## Defect formation energy and density of states near the Fermi level for point defects in crystals that contain zirconium

Calculated values of defect formation energy and density of states near the Fermi level follow for 15 point defects in crystals that contain zirconium. Method: LDA. Program: CP2K 2026.2.

| crystal | crystal structure | defect | defect formation energy (eV) | DOS within 0.4 eV of the Fermi level (states/eV per atom) |
|---|---|---|---|---|
| ZrMoS4 | Pmma | Zr vacancy, cell of 23 atoms | 6.9 | 0.59 |
| ZrMoTe2Se2 | Pm | Se-on-Te antisite (3-fold site), cell of 24 atoms | -0.5 | 0.48 |
| Zr4Co7Si6 | Im-3m | Si-on-Co antisite (6-fold site), cell of 34 atoms | 2.9 | 0.63 |
| ZrTe2 | CdI2 type | H interstitial, cell of 28 atoms | 0.2 | 0.33 |
| ZrAs2 | Pnma | As vacancy (8-fold site), cell of 23 atoms | 1.5 | 0.25 |
| ZrTiSe2S2 | P-3m1 | Ti vacancy, cell of 23 atoms | 7.3 | 0.44 |
| Zr6Al2Fe | P-62m | Al-on-Zr antisite (14-fold site), cell of 27 atoms | -0.3 | 0.97 |
| Sc2ZrAs2Se2 | Pmmm | Se vacancy (next to 2 Sc and 2 Zr), cell of 27 atoms | 2.9 | 0.34 |
| ScZr2C3 | I4/mmm | B interstitial, cell of 31 atoms | -0.1 | 0.23 |
| Zr2Ge2SeS | P4mm | Ge-on-Zr antisite (next to 4 Ge, 4 S and 1 Se), cell of 24 atoms | 4.2 | 0.16 |
| ZrTi3Si8 | C222 | Si vacancy (site 1 of 3), cell of 23 atoms | 2.8 | 0.50 |
| Zr2Zn | I4/mmm | Zn vacancy, cell of 26 atoms | 1.5 | 0.96 |
| ZrTiN | Pmn2_1 | N vacancy, cell of 23 atoms | 5.3 | 0.66 |
| ZrTiSe4 | P2/m | Se vacancy (next to 2 Ti and 1 Zr), cell of 23 atoms | 2.0 | 0.34 |
| ZrSnSe2S2 | Pm | Se vacancy (next to 2 Sn and 1 Zr), cell of 23 atoms | 0.9 | 0.18 |

There is no clear relation between the density of states near the Fermi level and the defect formation energy in this table. Among the crystals, the 6 that contain selenium average 0.32 states/eV per atom in density of states near the Fermi level. The others average 0.57 states/eV per atom.